Below are 8 point defects in crystals that contain selenium with their substitution energy and density of states near the Fermi level, each calculated in VASP using PBE+D3(BJ).

```
crystal	crystal structure	defect	substitution energy (eV)	DOS within 0.4 eV of the Fermi level (states/eV per atom)
TaNbSeS3	P3m1	Sb-doped, cell of 24 atoms	4.014	0.5
TiMoSe2S2	P-6m2	Sb-doped, cell of 24 atoms	4.228	0.3
Pt3Se4S2	P-3m1	Rh-doped, cell of 36 atoms	-0.405	0.2
HfTiTe2Se2	P3m1	P-doped, cell of 24 atoms	0.908	0.3
HfTaSe4	P-6m2	Br-doped, cell of 24 atoms	-0.695	0.5
ZrTiTe2Se2	Pm	Cl-doped, cell of 24 atoms	-0.567	0.4
NbWTe2Se2	P-6m2	Br-doped, cell of 24 atoms	0.926	0.6
PtTeSe	P3m1	Rh-doped, cell of 27 atoms	-0.256	0.3
```

Sorted by density of states near the Fermi level, the crystals show no clear pattern in substitution energy.

These are neutral defects. Their energies count atoms as exchanged with the pure elements.